**Crystals that contain niobium: volume per atom and density**

The volume per atom and density given here for 7 crystals that contain niobium were calculated, with r2SCAN as the method and VASP as the code. The column with the mean atomic mass needs no calculation, since the formula fixes it.

| crystal | structure | mean atomic mass (u) | volume per atom (Å³) | density (g/cm³) |
|---|---|---|---|---|
| Nb2CN | C2/m | 52.96 | 11.067 | 7.95 |
| LaNbO4 | P-4m2 | 49.30 | 12.582 | 6.51 |
| Nb2O2F3 | C2/c | 39.26 | 12.866 | 5.07 |
| Ti7NbS8 | P-6m2 | 42.78 | 14.954 | 4.75 |
| NbAl5Pt2 | I4/mmm | 77.25 | 15.280 | 8.40 |
| NbW4Mo2 | Cm | 145.74 | 16.120 | 15.01 |
| Ta2Nb3As5 | C2/m | 101.52 | 18.843 | 8.95 |

As a rule, the density tends to be higher where the mean atomic mass is higher. Compare Ti7NbS8 and Nb2O2F3: Ti7NbS8 has a higher mean atomic mass, 42.78 u against 39.26 u, and still its density of 4.75 g/cm³ is lower than the 5.07 g/cm³ of Nb2O2F3. Although the atoms of Ti7NbS8 are heavier than those of Nb2O2F3, each one occupies 14.954 Å³ compared with 12.866 Å³. Since density is mean atomic mass over volume per atom, this larger volume is what makes Ti7NbS8 the less dense crystal. Of all entries, NbW4Mo2 has the highest density (15.01 g/cm³), while Ti7NbS8 has the lowest (4.75 g/cm³).